**Calculated Fermi velocity and density of states near the Fermi level for crystals that contain copper**

This table collects calculated Fermi velocity and density of states near the Fermi level for 9 crystals that contain copper, obtained with optB86b-vdW in VASP 6.6.1. All structures used here had first been relaxed with r2SCAN.

```json
[
  {"crystal": "ZrCu (Cmcm)", "mean Fermi velocity (×10⁵ m/s)": 2.4, "DOS within 0.2 eV of the Fermi level (states/eV per atom)": 0.98},
  {"crystal": "CoCu2Sn (Heusler)", "mean Fermi velocity (×10⁵ m/s)": 3.7, "DOS within 0.2 eV of the Fermi level (states/eV per atom)": 0.81},
  {"crystal": "ThCu2 (P6/mmm)", "mean Fermi velocity (×10⁵ m/s)": 4.0, "DOS within 0.2 eV of the Fermi level (states/eV per atom)": 0.75},
  {"crystal": "Cu3Pd (Cu3Au type)", "mean Fermi velocity (×10⁵ m/s)": 6.9, "DOS within 0.2 eV of the Fermi level (states/eV per atom)": 0.38},
  {"crystal": "NiCu2Sn (Heusler)", "mean Fermi velocity (×10⁵ m/s)": 7.6, "DOS within 0.2 eV of the Fermi level (states/eV per atom)": 0.42},
  {"crystal": "ZnCuAgPt (Pmm2)", "mean Fermi velocity (×10⁵ m/s)": 8.6, "DOS within 0.2 eV of the Fermi level (states/eV per atom)": 0.30},
  {"crystal": "Cu3Au (Cu3Au type)", "mean Fermi velocity (×10⁵ m/s)": 8.6, "DOS within 0.2 eV of the Fermi level (states/eV per atom)": 0.30},
  {"crystal": "AlCuAg (Imm2)", "mean Fermi velocity (×10⁵ m/s)": 10.9, "DOS within 0.2 eV of the Fermi level (states/eV per atom)": 0.23},
  {"crystal": "Cu2AuSn (Heusler)", "mean Fermi velocity (×10⁵ m/s)": 11.0, "DOS within 0.2 eV of the Fermi level (states/eV per atom)": 0.26}
]
```

Among these crystals, the density of states near the Fermi level is highest for ZrCu (0.98 states/eV per atom) and lowest for AlCuAg (0.23 states/eV per atom). As a tendency, the Fermi velocity decreases as the density of states near the Fermi level increases, so crystals with a higher density of states near the Fermi level mostly show a lower Fermi velocity. The tendency does not hold for NiCu2Sn and Cu3Pd. Although the density of states near the Fermi level of NiCu2Sn is higher (0.42 states/eV per atom against 0.38 states/eV per atom), its Fermi velocity is higher (7.6 ×10⁵ m/s against 6.9 ×10⁵ m/s).